For 7 crystals of two elements, the minimum direct gaps were obtained from HSE06+D4 calculations carried out in the unnamed code, and the results are compiled below. The geometries used here were obtained from an earlier relaxation with PBEsol. Mean atomic masses were obtained from the formulae rather than from the calculations.

| crystal | structure | minimum direct gap (eV) | mean atomic mass (u) |
|---|---|---|---|
| Cu2S | Pn-3m | 2.6 | 53.1 |
| Ag2S | Pn-3m | 2.8 | 82.6 |
| ZnS | R3m | 3.5 | 48.7 |
| Li2S | Pn-3m | 4.2 | 15.3 |
| SiC | R3m | 4.2 | 20.0 |
| Si3N4 | P31c | 6.2 | 20.0 |
| SiO2 | P4_12_12 | 7.4 | 20.0 |

With 7.4 eV, the minimum direct gap of SiO2 is the largest in the set. The smallest minimum direct gap, 2.6 eV, is calculated for Cu2S. As a general tendency, crystals whose minimum direct gap is larger have a lower mean atomic mass. One counterexample is found in SiO2, whose minimum direct gap is larger than that of Li2S (7.4 eV against 4.2 eV) while its mean atomic mass is higher (20.0 u against 15.3 u). The 4 crystals that contain sulfur show a mean minimum direct gap of 3.3 eV, compared with 5.9 eV for the remaining ones.